For 7 films with (010) faces that contain nitrogen, the electron affinity and band gap listed in the table are results of calculations carried out with CP2K at the PBE level. Structural relaxation preceded the calculations and was performed with r2SCAN.

```
crystal         crystal structure   film  electron affinity (eV)  band gap (eV)
YGaIn2N4(010)                  Cm  8.9 Å                     3.7            0.7
ScAlIn2N4(010)                 Cm  3.4 Å                     3.0            1.8
LuScAlN3(010)                Imm2  6.8 Å                     2.9            0.7
ScInN2(010)                  Pmmn  9.2 Å                     2.7            1.4
YScInN3(010)                 Imm2  9.5 Å                     2.6            1.2
BaCSNCl(010)               P2_1/m  4.6 Å                     2.3            4.2
KCSN(010)                    Pbcm  6.6 Å                     1.7            4.4
```

The 4 crystals that contain indium have a mean band gap of 1.3 eV, compared with 3.1 eV for the remainder. In most of these crystals a larger band gap is matched by a smaller electron affinity, although this holds as a tendency rather than a rule. One pair that goes against it is ScAlIn2N4(010) and YScInN3(010). Although ScAlIn2N4(010) has the larger band gap, 1.8 eV compared with 1.2 eV, its electron affinity of 3.0 eV is larger than the 2.6 eV of YScInN3(010).